## Mean nearest-neighbour distance and formation energy of crystals that contain phosphorus

Here we collect the mean nearest-neighbour distance and formation energy of 12 crystals that contain phosphorus. Every value was calculated with LDA, using CP2K.

| crystal | structure | mean nearest-neighbour distance (Å) | formation energy (eV/atom) |
|---|---|---|---|
| TiP | rock salt | 2.4410 | -1.25 |
| Al2Ga2PN3 | Pm | 1.9496 | -0.86 |
| MgZnPI | Pmm2 | 2.4663 | -0.59 |
| AlB7PN7 | Imm2 | 1.5026 | -0.55 |
| Al2InP2N | P3m1 | 2.1485 | -0.54 |
| Ga3PN2 | Imm2 | 2.0080 | -0.52 |
| Zn2PBr | R3m | 2.3314 | -0.48 |
| AlP2N3 | C2/m | 1.6999 | -0.48 |
| Ga6AsP5 | Pmm2 | 2.3455 | -0.41 |
| AlGa2InP4 | Pm | 2.3628 | -0.41 |
| Ga4SbAs2P | P-42m | 2.4234 | -0.27 |
| Ag3SiP7 | P2_1/m | 2.2588 | -0.08 |

Sorting by mean nearest-neighbour distance leaves the formation energy scattered without a clear pattern. Of all the crystals in the table, Ag3SiP7 has the highest formation energy at -0.08 eV/atom, while TiP has the lowest formation energy at -1.25 eV/atom. Compare TiP with MgZnPI: the mean nearest-neighbour distance is almost equal, 2.4410 Å against 2.4663 Å, while the formation energy is -1.25 eV/atom against -0.59 eV/atom. These results do not show whether each crystal can be made. Some of them exist only on paper so far.